The table lists the density and volume per atom of 16 crystals of space group Cmmm. All values were calculated with PET-OMat-S in UPET.

```
crystal     density (g/cm³)  volume per atom (Å³)
TaAl2                  8.01                16.230
Pb4SeS3                7.49                27.816
MoSeO4                 5.52                11.981
VCrO4                  4.51                10.235
WSiGe                 10.85                14.522
BaNi3O4                5.24                14.964
NaMnF4                 3.14                13.549
Sc2InBN4               5.18                10.877
Ti3NiSi8               3.76                15.721
TiTa2NbO8              7.37                11.843
WMo2O9                 4.69                15.334
TiTaC                  9.74                13.688
HfSn2Pb3S9             5.64                26.043
MnCrS4                 3.71                17.553
HfTiSe4                6.07                24.718
TiAlW4                14.01                16.000
```

Pb4SeS3 has the largest volume per atom in the table, at 27.816 Å³. VCrO4 has the smallest volume per atom, at 10.235 Å³. Knowing the volume per atom of a crystal in this table says little about its density.

Density is the mean atomic mass divided by the volume per atom. With mass in u and volume in Å³, multiply by 1.6605 to get g/cm³. The 3 crystals that contain sulfur have a mean volume per atom of 23.804 Å³, the rest one of 14.589 Å³. Compare TaAl2 and TiAlW4. Their volume per atom is nearly equal, 16.230 Å³ and 16.000 Å³, while their density clearly differs, 8.01 g/cm³ and 14.01 g/cm³.

A calculation like this says nothing about whether each crystal can be made. A few of them are known only on paper.